# Crystals that contain iron: net spin moment per atom and density of states near the Fermi level

For 9 crystals that contain iron, the net spin moment per atom and density of states near the Fermi level listed here come from calculations with LDA, carried out in GPAW 26.7.0. All values refer to crystal structures that were relaxed beforehand with rev-vdW-DF2.

```
crystal     structure  net moment per atom (μB)  DOS within 0.2 eV of the Fermi level (states/eV per atom)
FeSe      zinc blende                     0.188                                                      1.069
Fe2PCl           P4mm                     1.052                                                      0.732
CdFeO2         P4/mmm                     0.788                                                      0.560
FeI2            P-3m1                     1.331                                                      1.263
MnFeP2S6           C2                     0.775                                                      0.861
TaFeS4          P-6m2                     0.216                                                      0.670
Ga2FeS4         P-3m1                     0.527                                                      0.672
FeCl2            R-3m                     1.333                                                      0.826
Fe2AsI           P4mm                     1.160                                                      0.621
```

At one end of the range stands FeI2, whose density of states near the Fermi level of 1.263 states/eV per atom is the highest here. At the other end is CdFeO2, with 0.560 states/eV per atom. No consistent relation between the density of states near the Fermi level and the net spin moment per atom emerges from these values.